### Crystals of space group Pm that contain silver: volume per atom and lattice parameter b

The following table gives volume per atom and lattice parameter b for 8 crystals of space group Pm that contain silver, as calculated by CP2K at the LDA level. LDA generally underestimates volumes slightly, which makes densities slightly too high.

| crystal | volume per atom (Å³) | b (Å) |
|---|---|---|
| Al2NiCu4Ag | 12.19 | 4.180 |
| In2NiCu4Ag | 13.79 | 4.325 |
| NiCu4AgSn2 | 14.01 | 4.260 |
| NiCu4AgBi2 | 15.77 | 3.820 |
| NiAg2Sn | 15.92 | 4.400 |
| CuAg2Sn | 16.46 | 4.546 |
| InCuAgSn | 18.83 | 4.155 |
| In3CuAg2Sn2 | 21.03 | 4.041 |

Of all entries, CuAg2Sn has the largest lattice parameter b, at 4.546 Å, and NiCu4AgBi2 the smallest, at 3.820 Å. The values of volume per atom give no clear indication of lattice parameter b here.